This table covers 9 crystals that contain antimony. It gives their density, Poisson's ratio, Debye temperature and longitudinal speed of sound, calculated with PET-OMAD-S. The program was UPET.

| crystal | structure | density (g/cm³) | Poisson's ratio | elastic Debye temperature (K) | longitudinal speed of sound (km/s) |
|---|---|---|---|---|---|
| Tl3SbSe3 | R3m | 7.99 | 0.33 | 113.96 | 2.1 |
| Sb4Te3Se3 | C2/m | 6.28 | 0.28 | 174.52 | 2.9 |
| In7Au4Sb | P-43m | 10.06 | 0.41 | 133.92 | 3.0 |
| MgAuSb | half-Heusler | 8.48 | 0.35 | 194.86 | 3.4 |
| KNa5Sb2 | P3m1 | 2.67 | 0.24 | 213.98 | 3.5 |
| Na3SbS3 | R3c | 3.03 | 0.25 | 269.32 | 4.0 |
| NbCoSb | half-Heusler | 8.84 | 0.36 | 300.22 | 5.0 |
| TiCoSb | half-Heusler | 7.71 | 0.29 | 399.23 | 5.7 |
| V3Rh12Sb | Im-3m | 11.50 | 0.26 | 487.24 | 6.2 |

The highest Poisson's ratio belongs to In7Au4Sb, at 0.41. The lowest Poisson's ratio belongs to KNa5Sb2, at 0.24. In most cases a higher Poisson's ratio goes with a higher density. This is a tendency, not a law. Compare Tl3SbSe3 and V3Rh12Sb. The Poisson's ratio of Tl3SbSe3 is higher: 0.33 against 0.26. But its density is lower: 7.99 g/cm³ against 11.50 g/cm³.